### How films with (100) faces compare in work function and density of states near the Fermi level

For 14 films with (100) faces, we calculated the work function and density of states near the Fermi level. The calculations used LDA and were carried out in SIESTA 5.4.2. A separate method, r2SCAN, was used to relax the structures first.

```
crystal        crystal structure    film  work function (eV)  DOS within 0.2 eV of the Fermi level (states/eV per atom)
Ni4Pd(100)                  C2/m  10.8 Å                4.83                                                      1.809
Ta4W(100)                   I4/m   3.6 Å                3.93                                                      1.253
CuPt(100)                   C2/m  10.6 Å                4.94                                                      0.857
Zn3Ru(100)                I4/mmm   5.6 Å                4.30                                                      0.844
Ba2Cu3O5(100)               Cmmm   7.9 Å                4.04                                                      0.803
IrW(100)                    Pmma  13.3 Å                4.84                                                      0.679
Ba2IrO4(100)              I4/mmm  10.0 Å                3.13                                                      0.674
Al4CuRu(100)                I422   5.9 Å                4.05                                                      0.628
NbWO4(100)                  Cmmm   3.5 Å                6.08                                                      0.588
NiSi(100)                   Pmmn   7.4 Å                4.90                                                      0.484
Ba2Bi(100)                I4/mmm  10.4 Å                0.88                                                      0.471
HfNbO4(100)              P-42_1m   7.2 Å                4.23                                                      0.442
Ag2PdSn(100)                Pmmn   7.0 Å                4.79                                                      0.407
SrAl4(100)                I4/mmm  11.0 Å                3.43                                                      0.404
```

There is no clear link between the work function and the density of states near the Fermi level in these crystals. The density of states near the Fermi level is highest for Ni4Pd(100) (1.809 states/eV per atom) and lowest for SrAl4(100) (0.404 states/eV per atom).